The values in the table come from r2SCAN calculations in the unnamed code and give the band gap, density and volume per atom of 12 crystals that contain calcium. The mean atomic mass is given by the formula and is not a calculated result.

\begin{tabular}{lrrrr}
\hline
crystal & mean atomic mass (u) & band gap (eV) & density (g/cm³) & volume per atom (Å³) \\
\hline
Ca2GaOsO6 (Fm-3m) & 44 & 0.686 & 6.3 & 11.51 \\
Ba3CaNb2O9 (P-3m1) & 52 & 3.319 & 5.9 & 14.74 \\
Ca2ZrHfO6 (Fm-3m) & 45 & 4.083 & 5.4 & 13.75 \\
Ca2ZnTe3 (P6\_322) & 88 & 0.000 & 4.9 & 30.02 \\
SrCaZrTiO6 (I-4) & 36 & 3.290 & 4.8 & 12.51 \\
Sr2CaMgCu4P4 (C2/m) & 51 & 0.000 & 4.6 & 18.70 \\
CaAlGaSe4 (I-4) & 65 & 3.053 & 4.0 & 26.89 \\
CaWS4 (I4\_1/a) & 59 & 1.145 & 4.0 & 24.41 \\
CaGe (Cmcm) & 56 & 0.000 & 3.8 & 24.63 \\
CsCaBr3 (P6\_3/mmc) & 83 & 4.814 & 3.6 & 37.98 \\
RbCa2AsSe (I-4m2) & 64 & 0.673 & 2.6 & 40.60 \\
CaAl2 (cubic Laves) & 31 & 0.000 & 2.5 & 21.21 \\
\hline
\end{tabular}

- The table shows a general tendency for the volume per atom to decrease as the density increases, although not in every case.
- An exception is Ca2ZnTe3: its density of 4.9 g/cm³ is higher than that of CaAl2 (2.5 g/cm³), while its volume per atom of 30.02 Å³ is larger than that of CaAl2 (21.21 Å³).
- A larger volume per atom alone would make Ca2ZnTe3 less dense than CaAl2. Its heavier atoms, at 88 u on average compared with 31 u, reverse this and make Ca2ZnTe3 the denser of the two.
- Of the crystals in the table, 4 contain oxygen. Their mean density is 5.6 g/cm³, that of the others 3.8 g/cm³.